Effective hole masses in crystals that contain germanium

Below are effective hole masses for 8 crystals that contain germanium. The values come from r2SCAN+D3(BJ) calculations run in GPAW 26.7.0. These calculations used structures already relaxed with PBEsol. Unlike the other columns, the mean atomic mass needs no calculation. The formula fixes it.

```
crystal        structure  hole mass (mₑ)  mean atomic mass (u)
Na2GeO3           Cmc2_1           3.396                 27.77
Zn2SiGeN4             Pc           1.059                 35.94
ZnGeO3               R3c           2.535                 37.20
GeC                 R-3m           0.291                 42.32
ZnGeP2             I-42d           0.233                 49.99
Ba3Al3Si2GeH3         R3           1.500                 52.06
Ba3Al3SiGe2H3         R3           0.737                 55.78
Cs2Ge2Br3Cl3          Cm           0.093                 75.71
```

The table shows a tendency: a larger effective hole mass goes mostly with a lower mean atomic mass. Ba3Al3Si2GeH3 and GeC go against this. Ba3Al3Si2GeH3 has the larger effective hole mass (1.500 mₑ against 0.291 mₑ), yet its mean atomic mass is higher: 52.06 u against 42.32 u. The same break shows for Ba3Al3SiGe2H3 against ZnGeP2. With the larger effective hole mass, 0.737 mₑ against 0.233 mₑ, Ba3Al3SiGe2H3 still has a mean atomic mass that is higher, 55.78 u against 49.99 u. The effective hole mass ranges from 0.093 mₑ for Cs2Ge2Br3Cl3 to 3.396 mₑ for Na2GeO3.